Density of states near the Fermi level and maximum atomic spin moment, crystals of space group Pm-3m that contain carbon

Listed here are 7 crystals of space group Pm-3m that contain carbon and their density of states near the Fermi level and maximum atomic spin moment, each value calculated by FLEUR with PBE. Before these runs, each structure was relaxed with PBEsol.

```
crystal,DOS within 0.2 eV of the Fermi level (states/eV per atom),max. spin moment of an atom (μB)
Mn3SnC,0.74,1.020
Cr4CN3,0.88,1.925
GaFe3C,0.82,1.113
Mn3AlC,0.71,1.208
MgCo3C,0.64,0.367
DyRh3C,3.27,4.830
ZnFe3C,0.69,1.413
```

DyRh3C has the highest density of states near the Fermi level at 3.27 states/eV per atom. MgCo3C has the lowest density of states near the Fermi level at 0.64 states/eV per atom. On the whole, density of states near the Fermi level follows maximum atomic spin moment: the larger the maximum atomic spin moment, the higher the density of states near the Fermi level, with exceptions. Compare ZnFe3C and Mn3SnC. ZnFe3C has a larger maximum atomic spin moment (1.413 μB vs 1.020 μB), but its density of states near the Fermi level is lower: 0.69 states/eV per atom vs 0.74 states/eV per atom.